**Table of elastic constant C11 and elastic constant C44 for crystals that contain zinc**

The table below lists elastic constant C11 and elastic constant C44 for 10 crystals that contain zinc, calculated with PBE+D3(BJ) in VASP.

```
crystal	C11 (GPa)	C44 (GPa)
ZnHgI4 (P-4m2)	37	6.23
ZnCl2 (P4_2/nmc)	57	8.76
ZnTe (zinc blende)	69	31.40
Zn2BrCl3 (P3m1)	72	5.42
ZnSe (zinc blende)	85	38.12
ZnSe (wurtzite)	101	21.85
ZnSnS3 (P3m1)	101	7.14
ZnS (zinc blende)	103	46.64
ZnO (wurtzite)	193	34.87
ZnGeN2 (R3m)	270	68.44
```

- At the top of the elastic constant C44 range is ZnGeN2 with 68.44 GPa. At the bottom is Zn2BrCl3 with 5.42 GPa.
- Crystals with a higher elastic constant C11 mostly have a higher elastic constant C44 as well.
- An exception: ZnSnS3 has an elastic constant C11 of 101 GPa against 69 GPa for ZnTe, so the higher value, but an elastic constant C44 of 7.14 GPa against 31.40 GPa, which is lower.
- Another exception: Zn2BrCl3 has a higher elastic constant C11 than ZnCl2 (72 GPa versus 57 GPa), while its elastic constant C44 is lower (5.42 GPa versus 8.76 GPa).
- Elastic constant C44 decreases steadily down the group: ZnS 46.64 GPa, ZnSe (zinc blende) 38.12 GPa, ZnTe 31.40 GPa.